Table of elastic constant C11 and transverse speed of sound for crystals of space group P3m1

Below are 12 crystals of space group P3m1, each with its elastic constant C11 and transverse speed of sound as calculated with PBEsol in VASP.

| crystal | C11 (GPa) | transverse speed of sound (km/s) |
|---|---|---|
| CdHg2Te2Se | 67 | 1.4 |
| In4Sb2AsP | 80 | 2.0 |
| Al3GaIn2Sb6 | 85 | 2.2 |
| In3SbAs2 | 85 | 2.0 |
| GaIn2As3 | 102 | 2.3 |
| Zn2BeSe2S | 117 | 2.7 |
| Ga4SbAs2P | 119 | 2.7 |
| GaB2As2P | 184 | 3.7 |
| AlGaIn4N6 | 235 | 3.2 |
| TiNbB | 315 | 3.3 |
| Al2BN3 | 369 | 5.8 |
| NiPtRu2 | 489 | 2.8 |

The transverse speed of sound ranges from 1.4 km/s for CdHg2Te2Se up to 5.8 km/s for Al2BN3. Crystals with a higher elastic constant C11 mostly have a higher transverse speed of sound too. GaB2As2P and NiPtRu2 are one counterexample. The elastic constant C11 of NiPtRu2 (489 GPa) is higher than that of GaB2As2P (184 GPa), but the transverse speed of sound of NiPtRu2 (2.8 km/s) is lower than that of GaB2As2P (3.7 km/s). Split the table: 3 crystals contain boron. Their mean transverse speed of sound is 4.3 km/s, against 2.4 km/s for the rest.